### Table: band gaps of crystals of three elements

Here are band gaps for 6 crystals of three elements. None of these are measured. They were calculated with PBEsol in CP2K 2026.2. Before these calculations, the structures had been relaxed with r2SCAN. The mean atomic mass is not a calculated result. It follows from the formula.

```
crystal,structure,mean atomic mass (u),band gap (eV)
Si3GeO8,P2/m,23.7,3.9
V2ZnO6,C2/m,29.3,2.2
LiSbO3,R-3,35.3,3.0
Sr2MnO4,I4/mmm,42.0,0.6
Co4SiGe,P-6m2,56.1,0.0
In2Ag3Au,Pm,125.0,0.0
```

Compare mean atomic mass and band gap. In most cases, the crystal with the higher mean atomic mass has the smaller band gap. LiSbO3 and V2ZnO6 are one exception. The mean atomic mass of LiSbO3 is higher (35.3 u against 29.3 u). But its band gap is larger (3.0 eV against 2.2 eV).